# Values of band gap, volume per atom and density in a set of crystals that contain cadmium

For 9 crystals that contain cadmium, the band gap, volume per atom and density were calculated with PBEsol using the unnamed plane-wave code, and the results are collected below. The listed mean atomic mass derives from composition alone, not from the calculations.

| crystal | band gap (eV) | volume per atom (Å³) | mean atomic mass (u) | density (g/cm³) |
|---|---|---|---|---|
| CdO (rock salt) | 0.0 | 12.9 | 64 | 8.26 |
| CdSe (rock salt) | 0.0 | 22.3 | 96 | 7.13 |
| CdI2 (CdI2 type) | 2.2 | 32.6 | 122 | 6.22 |
| ZnCd3Te4 (Cm) | 0.7 | 32.5 | 114 | 5.83 |
| Zn7CdTe8 (F-43m) | 1.1 | 28.7 | 99 | 5.76 |
| MgCd3Te4 (Amm2) | 1.0 | 34.0 | 109 | 5.33 |
| MgZnBe5CdTe8 (P1) | 1.7 | 25.4 | 79 | 5.18 |
| NaCdI3 (cubic perovskite) | 0.0 | 39.8 | 103 | 4.31 |
| KCdCO3F (P-6m2) | 1.9 | 13.9 | 33 | 3.94 |

Values of volume per atom range from 12.9 Å³ for CdO to 39.8 Å³ for NaCdI3. In most cases, the larger the volume per atom, the higher the mean atomic mass. Compared with CdI2, NaCdI3 has a larger volume per atom (39.8 Å³ versus 32.6 Å³) and yet a lower mean atomic mass (103 u versus 122 u).